### Films that contain cobalt: mean nearest-neighbour distance and surface energy

Below are mean nearest-neighbour distance and surface energy for 7 films that contain cobalt. Every value comes from SevenNet-0 calculations done in SevenNet 0.13.0.

```
crystal	crystal structure	film	mean nearest-neighbour distance (Å)	surface energy (J/m²)
KCo2SbAs(100)	I4mm	3.8 Å	2.485	0.790
CoAuSb4(110)	P2/m	6.3 Å	2.586	0.295
FeCoB2(010)	Amm2	7.2 Å	1.952	2.426
FeCoPt(100)	Imm2	5.3 Å	2.467	2.113
CoNiSi2(010)	Pmc2_1	11.5 Å	2.277	2.735
CoCu4(100)	C2/m	7.3 Å	2.481	1.513
Al3CoRu2(100)	Cmmm	6.2 Å	2.488	2.345
```

Of all entries, CoNiSi2(010) comes out with the highest surface energy (2.735 J/m²) and CoAuSb4(110) with the lowest surface energy (0.295 J/m²). As a rule, though with exceptions, the surface energy is lower in crystals whose mean nearest-neighbour distance is larger. Compared with CoCu4(100), Al3CoRu2(100) has a larger mean nearest-neighbour distance, 2.488 Å against 2.481 Å, and nevertheless a higher surface energy, 2.345 J/m² against 1.513 J/m². With almost equal mean nearest-neighbour distance, 2.485 Å for KCo2SbAs(100) and 2.467 Å for FeCoPt(100), the two still end up far apart in surface energy, at 0.790 J/m² and 2.113 J/m².